We calculated the volume per atom and lattice parameter c of 7 crystals of space group P-62m that contain tellurium with PBEsol in SIESTA 5.4.2, and the table summarizes the results. Unlike the other columns, the mean atomic mass follows from the chemical formula and needs no calculation.

```
crystal	volume per atom (Å³)	c (Å)	mean atomic mass (u)
Al3CuTe2S3	27.8	3.724	55
In3CuTe2S3	33.6	3.989	84
CoSb6Te2	26.4	3.954	116
CoP6Te2	19.5	3.090	56
Sc3CuTe2S3	31.9	4.059	61
CoAs6Te2	21.3	3.725	85
Lu3CuTe2S3	34.9	4.192	104
```

The lattice parameter c and the volume per atom tend to go together in this table: a larger lattice parameter c usually comes with a larger volume per atom. CoSb6Te2 and Al3CuTe2S3 go against this trend. CoSb6Te2 has the larger lattice parameter c of the two (3.954 Å against 3.724 Å), yet its volume per atom (26.4 Å³) is smaller than that of Al3CuTe2S3 (27.8 Å³). The lattice parameter c ranges from 3.090 Å for CoP6Te2 to 4.192 Å for Lu3CuTe2S3. Down the group, the lattice parameter c rises steadily: CoP6Te2 3.090 Å, CoAs6Te2 3.725 Å, CoSb6Te2 3.954 Å.